We calculated the Poisson's ratio, elastic constant C12, Debye temperature and minimum optical phonon frequency of 10 crystals of space group P-3m1 with PBEsol, using GPAW. The results are collected in the table.

| crystal | Poisson's ratio | C12 (GPa) | elastic Debye temperature (K) | min. optical phonon at Γ (cm⁻¹) |
|---|---|---|---|---|
| KAgCl2 | 0.4116 | 28.1 | 152.5 | 67 |
| BaSn2 | 0.2725 | 25.7 | 183.1 | 90 |
| SnPb2Te2S | 0.2548 | 25.0 | 209.7 | 38 |
| Li2CuBr3 | 0.3286 | 29.2 | 223.2 | 40 |
| LaLuO3 | 0.3965 | 156.4 | 266.3 | 60 |
| Ta2Mo | 0.3669 | 192.6 | 274.9 | 122 |
| Cd2SnS3 | 0.3177 | 55.0 | 282.1 | 67 |
| Ba2SrSi6 | 0.2319 | 45.6 | 350.2 | 65 |
| TaMo2 | 0.3159 | 178.4 | 381.3 | 166 |
| TiTaN2 | 0.2197 | 145.7 | 690.2 | 195 |

The elastic constant C12 ranged from 25.0 GPa for SnPb2Te2S to 192.6 GPa for Ta2Mo. There was a general trend in the table for the Debye temperature to be higher when the elastic constant C12 was higher. LaLuO3 and Ba2SrSi6 went against the tendency. The elastic constant C12 was higher for LaLuO3 (156.4 GPa) than for Ba2SrSi6 (45.6 GPa), while the Debye temperature of LaLuO3 (266.3 K) was lower than that of Ba2SrSi6 (350.2 K). For the 3 crystals that contain tantalum, the mean elastic constant C12 came to 172.2 GPa, compared with 52.1 GPa for the others.